# Table of mean nearest-neighbour distance, band gap and density for crystals that contain magnesium

This entry lists 14 crystals that contain magnesium together with their mean nearest-neighbour distance, band gap and density, which I obtained from PBEsol calculations in VASP.

```
crystal	structure	mean nearest-neighbour distance (Å)	band gap (eV)	density (g/cm³)
La6MgAl	P4/mmm	3.4564	0.00	6.050
Mg14AgSb	P-6m2	3.0857	0.00	2.720
Mg5Ga2In	C222	3.0252	0.00	3.803
MgIn2Te4	I-4	2.8052	1.10	5.255
Mg5Zn5AgAu	Pm	2.7649	0.00	5.904
Mg2Cu	antifluorite	2.6920	0.00	3.100
Mg5Cd6HgTe6S6	P31m	2.6086	0.44	4.707
MgSnAs2	R3m	2.5817	0.00	4.408
MgMn6Ge6	P6/mmm	2.5052	0.00	7.407
Mg2Cd2HgS5	R3m	2.4854	0.87	4.384
MgZn2HgSe2S2	Ima2	2.4070	0.94	5.183
Mg2SiGeP4	I-4	2.3305	1.29	2.662
MgCo4S6	R-3	2.2599	0.00	5.083
Mg2Al3GaO8	R-3m	1.9336	4.41	3.982
```

The density and the band gap appear unrelated here.